Listed in the table are the density and volume per atom of 18 crystals of space group P3m1, computed with rev-vdW-DF2 using the VASP 6.6.1 code. The mean atomic mass, by contrast, is not a result of the calculations. It can be found from the formula.

| crystal | density (g/cm³) | mean atomic mass (u) | volume per atom (Å³) |
|---|---|---|---|
| WMo3Te6Se2 | 8.021 | 116 | 24.07 |
| CdPb2Br6 | 5.630 | 112 | 32.98 |
| W2Sn2Te3S5 | 6.989 | 96 | 22.73 |
| Si2Pb3C3 | 8.314 | 89 | 17.82 |
| Nb4Te5Se3 | 6.879 | 104 | 25.08 |
| GeSn3C2 | 6.258 | 75 | 20.03 |
| VW3Te4Se4 | 8.651 | 119 | 22.85 |
| ScGaB2N4 | 4.336 | 24 | 9.21 |
| Pb2Te5SeC | 7.352 | 127 | 28.69 |
| Nb2TeSeS2 | 5.825 | 76 | 21.69 |
| VPt2Se3S3 | 7.314 | 86 | 19.53 |
| Mo2TeSeS2 | 6.324 | 77 | 20.25 |
| GeBi2Sb2S7 | 5.461 | 80 | 24.29 |
| Ga2In2SbAs3 | 5.345 | 89 | 27.79 |
| Pt4Se5S3 | 8.956 | 106 | 19.64 |
| GaB5SbN5 | 4.313 | 26 | 10.13 |
| Bi2TeSe | 8.020 | 156 | 32.33 |
| NbWTeS3 | 6.861 | 83 | 20.19 |

If you sort the table by volume per atom, you will find that a larger volume per atom generally means a higher mean atomic mass. GeBi2Sb2S7 and Pt4Se5S3 are an example that does not fit. Although the volume per atom of GeBi2Sb2S7 is larger (24.29 Å³, versus 19.64 Å³ for Pt4Se5S3), its mean atomic mass is lower (80 u, versus 106 u).